### Table of c-axis phonon-limited resistivity at 300 K, basal-plane product of resistivity and mean free path and basal-plane Drude plasma energy for crystals that contain strontium

The table lists 18 crystals that contain strontium. For each, it gives the c-axis phonon-limited resistivity at 300 K, basal-plane product of resistivity and mean free path and basal-plane Drude plasma energy. The values were calculated with r2SCAN in the unnamed code.

| crystal | structure | c-axis phonon-limited resistivity at 300 K (μΩ cm) | basal-plane product of resistivity and mean free path (×10⁻¹⁶ Ω m²) | basal-plane Drude plasma energy (eV) |
|---|---|---|---|---|
| SrIrGe3 | I4mm | 21.44 | 24.463 | 3.72 |
| SrRhGe3 | I4mm | 23.09 | 21.944 | 3.93 |
| SrAlSi | P-6m2 | 116.77 | 17.142 | 4.32 |
| SrMg2InSn | I4mm | 30.11 | 21.112 | 4.54 |
| SrMg2InGe | I4mm | 38.09 | 19.362 | 4.71 |
| SrAg2Ge2 | I4/mmm | 9.22 | 18.492 | 4.86 |
| SrZnCuGe2 | I-4m2 | 18.63 | 17.857 | 5.01 |
| SrCuO2 | P4/mmm | 838.94 | 13.741 | 5.04 |
| SrCuAuGe2 | I-4m2 | 11.55 | 16.612 | 5.11 |
| SrNiGe3 | I4mm | 27.83 | 14.288 | 5.13 |
| SrCuPdGe2 | I-4m2 | 17.42 | 12.713 | 5.15 |
| SrCu2Ge2 | I4/mmm | 8.00 | 14.806 | 5.34 |
| SrPd2Ge2 | I4/mmm | 25.59 | 10.874 | 5.36 |
| SrNi2Ge2 | I4/mmm | 42.63 | 9.125 | 5.43 |
| SrZn5 | P6/mmm | 11.21 | 13.357 | 5.64 |
| SrPdGe3 | I4mm | 33.62 | 13.655 | 5.72 |
| SrPtAs | P6_3/mmc | 524.41 | 10.704 | 5.78 |
| SrGa3Pt | I4mm | 23.00 | 11.179 | 5.97 |

The c-axis phonon-limited resistivity at 300 K ranged from 8.00 μΩ cm for SrCu2Ge2 to 838.94 μΩ cm for SrCuO2. Knowing the c-axis phonon-limited resistivity at 300 K did not help to predict the basal-plane product of resistivity and mean free path here. The two were not clearly related.